# Films that contain silicon: ionisation energy, surface energy, electron affinity and mean nearest-neighbour distance

This table lists the ionisation energy, surface energy, electron affinity and mean nearest-neighbour distance of 12 films that contain silicon, as calculated with LDA in the unnamed plane-wave code.

```
crystal           crystal structure    film  ionisation energy (eV)  surface energy (J/m²)  electron affinity (eV)  mean nearest-neighbour distance (Å)
Mg4SiGe(101)                 P4/mmm   3.6 Å                     3.7                  0.737                   3.039                                 2.67
In2SiS(11-20)                   R3m   4.3 Å                     5.4                  0.457                   4.026                                 2.50
Si4Ge3C(010)                     Cm   3.7 Å                     5.2                  0.930                   4.502                                 2.06
SiSn2C(11-20)                   R3m   3.8 Å                     4.7                  0.664                   4.403                                 2.04
SiS2(110)                     I-42d   5.7 Å                     6.8                  0.830                   4.730                                 2.04
Si3GeSnC3(11-20)               P3m1   8.3 Å                     4.7                  1.073                   4.538                                 1.93
MoSiC2(11-20)                P6_3mc   6.1 Å                     5.0                  2.232                   5.003                                 1.85
SnSiO4(010)                    Cmmm   6.4 Å                     7.8                  1.282                   6.021                                 1.83
ZrSi3O8(100)                   Cmmm   8.9 Å                     7.0                  1.434                   5.076                                 1.76
MgSiO3(11-20)                   R-3   7.1 Å                     6.9                  1.773                   3.369                                 1.75
SiGeN2O(100)                   P2_1  14.3 Å                     7.0                  1.917                   3.896                                 1.67
SiO2(001)                    rutile   4.0 Å                     7.1                  3.484                   4.972                                 1.65
```

Surface energy ranges from 0.457 J/m² for In2SiS(11-20) to 3.484 J/m² for SiO2(001). Where the surface energy is higher, the mean nearest-neighbour distance tends to be smaller. Against the tendency, MoSiC2(11-20) has a higher surface energy than ZrSi3O8(100) (2.232 J/m² against 1.434 J/m²) and still a mean nearest-neighbour distance that is larger, 1.85 Å against 1.76 Å. Averaged over the 5 crystals that contain oxygen, the surface energy is 1.978 J/m². For the rest it is 0.989 J/m².